We computed minimum direct gap, electron affinity, surface energy and mean nearest-neighbour distance with r2SCAN in the unnamed plane-wave code for 7 films that contain germanium, and the table gives the results.

```
crystal          crystal structure    film  minimum direct gap (eV)  electron affinity (eV)  surface energy (J/m²)  mean nearest-neighbour distance (Å)
GeSn4Te5(100)                   I4  19.7 Å                      0.9                    3.72                   0.22                                 2.91
CdGeAsP(11-20)                 R3m   8.1 Å                      0.5                    4.65                   0.28                                 2.40
Sc2GeTe3Se(010)               Imm2   8.7 Å                      0.8                    4.16                   0.32                                 2.70
Ag2GeO3(100)                  Pmmn   6.1 Å                      0.6                    5.05                   0.67                                 1.88
LaTaSiGeO8(100)              I-4m2   3.5 Å                      2.4                    4.59                   0.97                                 1.76
ZnGeN2(11-20)                  R3m   6.4 Å                      1.0                    4.73                   1.33                                 1.83
MgGeO3(10-11)                  R-3  16.4 Å                      3.2                    2.94                   1.82                                 1.87
```

The minimum direct gap and the surface energy move in the same direction for most of these crystals, with a larger minimum direct gap generally meaning a higher surface energy. The tendency does not hold for GeSn4Te5(100) and Ag2GeO3(100). The minimum direct gap is 0.9 eV for GeSn4Te5(100) and 0.6 eV for Ag2GeO3(100), while the surface energy is 0.22 J/m² and 0.67 J/m² respectively, so the surface energy of GeSn4Te5(100) is lower. Looking at the minimum direct gap, MgGeO3(10-11) sits at the top with 3.2 eV, while CdGeAsP(11-20) is at the bottom with 0.5 eV.